Crystals that contain oxygen, with calculated elastic constant C13 and volume per atom

The table listed the elastic constant C13 and volume per atom of 13 crystals that contain oxygen, calculated with MACE-MPA-0 in MACE.

```
crystal,structure,C13 (GPa),volume per atom (Å³)
SrZrAl2O6,P4/mmm,97.28,10.315
Al2GaInO6,P-3m1,118.96,10.533
HfZn2GeO6,R3,97.91,10.908
ZrHfSi2O8,I-4m2,140.30,11.177
MgZn2Cu2O5,R3m,82.64,12.152
LuSc3O6,R3,97.69,12.344
LaScMn2O6,P-3m1,117.81,13.078
Sr2ZrTiO6,P4/mmm,85.90,13.493
Na4RuO4,I4/m,29.66,13.939
BaSn2PbO6,P4/mmm,82.46,14.329
La2Ti2SeO5,P4/mmm,50.25,14.748
Ba3ZrPb2O9,P4/mmm,63.09,16.108
SrSnO2,R3m,37.80,19.172
```

No crystal in the table exceeded ZrHfSi2O8 in elastic constant C13, which came to 140.30 GPa, and none fell below Na4RuO4, at 29.66 GPa. Crystals with a higher elastic constant C13 tended to have a smaller volume per atom.

Compared with SrZrAl2O6, ZrHfSi2O8 had a higher elastic constant C13, 140.30 GPa against 97.28 GPa, but a larger volume per atom, 11.177 Å³ against 10.315 Å³, contrary to the tendency. The tendency did not hold for Ba3ZrPb2O9 and Na4RuO4 either. Of the two, Ba3ZrPb2O9 had the higher elastic constant C13 (63.09 GPa, against 29.66 GPa for Na4RuO4), and yet the volume per atom of Ba3ZrPb2O9, 16.108 Å³, was larger than the 13.939 Å³ of Na4RuO4.

Whether every one of these crystals can be made was not shown by these calculations. Some of them exist only on paper.